**Tellurium-doped crystals that contain phosphorus compared by change in volume per atom and distance to the site's neighbours**

For 19 tellurium-doped crystals that contain phosphorus, we calculated the change in volume per atom and distance to the site's neighbours with PBE, using the unnamed code. The results are collected in the table that follows.

| crystal | crystal structure | defect | change in volume (%) | mean distance to neighbours (Å) |
|---|---|---|---|---|
| Mn2P | P-62m | Te-doped, cell of 27 atoms | 4.1 | 2.596 |
| ZnSnP2 | P-4m2 | Te-doped, cell of 32 atoms | 3.3 | 2.791 |
| AlIn2AsP2 | P3m1 | Te-doped, cell of 24 atoms | 2.9 | 2.867 |
| Ga2In2AsP3 | Cmm2 | Te-doped, cell of 32 atoms | 2.5 | 2.799 |
| Al5GaAs2P4 | Cm | Te-doped, cell of 36 atoms | 2.5 | 2.830 |
| Sn4As3P | Pm-3m | Te-doped, cell of 32 atoms | 2.4 | 3.081 |
| AlGa2P3 | Imm2 | Te-doped, cell of 30 atoms | 2.4 | 2.696 |
| GaInP2 | C2/m | Te-doped, cell of 36 atoms | 2.4 | 2.892 |
| GaP | zinc blende | Te-doped, cell of 54 atoms | 2.3 | 2.673 |
| AlGaAsP | I2_12_12_1 | Te-doped, cell of 32 atoms | 1.8 | 2.705 |
| Al3AsP2 | P3m1 | Te-doped, cell of 24 atoms | 1.4 | 2.698 |
| Al5As3P2 | R3m | Te-doped, cell of 30 atoms | 1.3 | 2.699 |
| Al3As2P | Imm2 | Te-doped, cell of 30 atoms | 1.2 | 2.711 |
| Al6Sb3AsP2 | Cm | Te-doped, cell of 48 atoms | 1.1 | 2.795 |
| Ca2Be4As3P | Cm | Te-doped, cell of 50 atoms | 1.1 | 2.554 |
| AlGa3Sb2P2 | Cm | Te-doped, cell of 32 atoms | 0.6 | 2.741 |
| AlInBiP | Pm | Te-doped, cell of 32 atoms | 0.1 | 2.885 |
| Al5Sb2As2P | Cm | Te-doped, cell of 30 atoms | 0.0 | 2.747 |
| Sc8P3I3 | C2/m | Te-doped, cell of 28 atoms | -0.1 | 2.825 |

Knowing the distance to the site's neighbours of a crystal here tells us little about its change in volume per atom.